Band gap, volume per atom and maximum zone-centre phonon frequency without LO shift of crystals that contain hafnium

Listed below are 19 crystals that contain hafnium together with their band gap, volume per atom and maximum zone-centre phonon frequency without LO shift. All values were obtained from r2SCAN calculations performed in the unnamed plane-wave code. The data set includes crystals that exist only on paper. Whether each of them can be made is not something these calculations reveal.

| crystal | structure | band gap (eV) | volume per atom (Å³) | max. phonon at Γ, no LO shift (cm⁻¹) |
|---|---|---|---|---|
| ZrHfN2 | P4/mmm | 0.000 | 11.8 | 508.8 |
| HfCdN2 | I4_1/amd | 0.995 | 12.7 | 529.4 |
| HfSnO4 | P2_1/c | 3.328 | 12.4 | 779.2 |
| HfO2 | I4_1/amd | 5.025 | 14.0 | 654.5 |
| SrHfAl2O6 | R32 | 4.358 | 10.2 | 798.7 |
| ZrHfGe2O8 | Pmmm | 1.830 | 11.2 | 888.8 |
| Hf2Nb2C3 | I4/mmm | 0.000 | 13.4 | 701.7 |
| Ba2HfSe2S2 | I4/mmm | 1.025 | 28.9 | 342.9 |
| ZrHfTi2N4 | Pmmm | 0.000 | 10.8 | 617.4 |
| La2MgHfO6 | R-3 | 4.854 | 13.1 | 717.7 |
| HfN | NiAs type | 0.000 | 11.6 | 647.8 |
| HfSnTe4 | Imma | 0.000 | 33.4 | 169.4 |
| HfWCN | P3m1 | 0.000 | 11.2 | 712.9 |
| Hf2TiSi3 | P-3m1 | 0.000 | 18.2 | 377.1 |
| BaHfTiSnO6 | F-43m | 2.662 | 13.3 | 815.6 |
| MgHfO3 | R-3 | 5.621 | 11.5 | 674.8 |
| Hf2Ni | antifluorite | 0.000 | 19.7 | 178.8 |
| HfSiGe2O8 | Pmmm | 2.221 | 9.9 | 931.8 |
| Zr2HfSnO8 | I-42m | 4.447 | 11.3 | 722.2 |

Crystals with a larger volume per atom tend to have a lower maximum zone-centre phonon frequency without LO shift, although the relation is not strict. BaHfTiSnO6 and ZrHfTi2N4 run against the tendency: with a volume per atom of 13.3 Å³ against 10.8 Å³, BaHfTiSnO6 has the larger volume per atom, whereas its maximum zone-centre phonon frequency without LO shift, 815.6 cm⁻¹ against 617.4 cm⁻¹, is higher. Separating the 9 crystals that contain oxygen from the others gives mean values of the maximum zone-centre phonon frequency without LO shift of 775.9 cm⁻¹ and 478.6 cm⁻¹, respectively. Values of the maximum zone-centre phonon frequency without LO shift lie between 169.4 cm⁻¹, for HfSnTe4, and 931.8 cm⁻¹, for HfSiGe2O8.